### Crystals of three elements, with maximum zone-centre phonon frequency without LO shift and volume per atom

Listed: maximum zone-centre phonon frequency without LO shift and volume per atom of 10 crystals of three elements, computed with PBEsol in VASP 6.6.1.

```
crystal,structure,"max. phonon at Γ, no LO shift (cm⁻¹)",volume per atom (Å³)
CsClO4,P4_2/nmc,1077,19.712
KCuO2,Cmcm,665,17.325
ZrSnC2,P-4m2,651,16.175
Li4Br3Cl,Pm-3m,236,18.958
Sr4GeBr4,P-43m,155,39.724
CsRbI2,P-3m1,82,52.121
NaSrAs,P-62m,217,26.497
Ca2NF,P-3m1,520,15.377
Sr2AuP,Heusler,156,25.509
NbAlIr2,P4/mmm,361,14.470
```

A larger volume per atom mostly goes with a lower maximum zone-centre phonon frequency without LO shift here. Compare CsClO4 (volume per atom 19.712 Å³, maximum zone-centre phonon frequency without LO shift 1077 cm⁻¹) with NbAlIr2 (volume per atom 14.470 Å³, maximum zone-centre phonon frequency without LO shift 361 cm⁻¹). CsClO4 has the larger volume per atom, yet the higher maximum zone-centre phonon frequency without LO shift. The volume per atom ranges from 14.470 Å³ for NbAlIr2 to 52.121 Å³ for CsRbI2.